# Band gaps for a set of crystals that contain strontium

Below are band gaps for 12 crystals that contain strontium. These are calculated values, obtained with HSE06@PBE in GPAW 26.7.0. Before these calculations, all structures had been relaxed with LDA. Mean atomic mass comes from the chemical formula, not from the calculations. The calculations say nothing about whether each crystal can be made. Some of them exist only on paper.

| crystal | mean atomic mass (u) | band gap (eV) |
|---|---|---|
| Sr2HfPbO6 (I4/m) | 66 | 4.3 |
| SrSnO3 (cubic perovskite) | 51 | 3.6 |
| BaSrHf2O6 (Amm2) | 68 | 5.5 |
| Sr3Te2O9 (R-3c) | 47 | 4.1 |
| Sr2ZrSnS2O4 (I4/m) | 51 | 4.3 |
| BaSrZr2O6 (P4/mmm) | 50 | 5.2 |
| BaSrHfSnO6 (P4/mmm) | 62 | 4.1 |
| Ba2SrCaSn4O12 (I4/mmm) | 53 | 3.3 |
| Ba3SrTa2O9 (P-3m1) | 67 | 5.3 |
| Sr3Mo2O9 (R-3c) | 43 | 4.6 |
| SrF2 (fluorite) | 42 | 9.4 |
| BaSrHfSnO6 (P4mm) | 62 | 4.6 |

In this table the band gap and the mean atomic mass show no clear relation.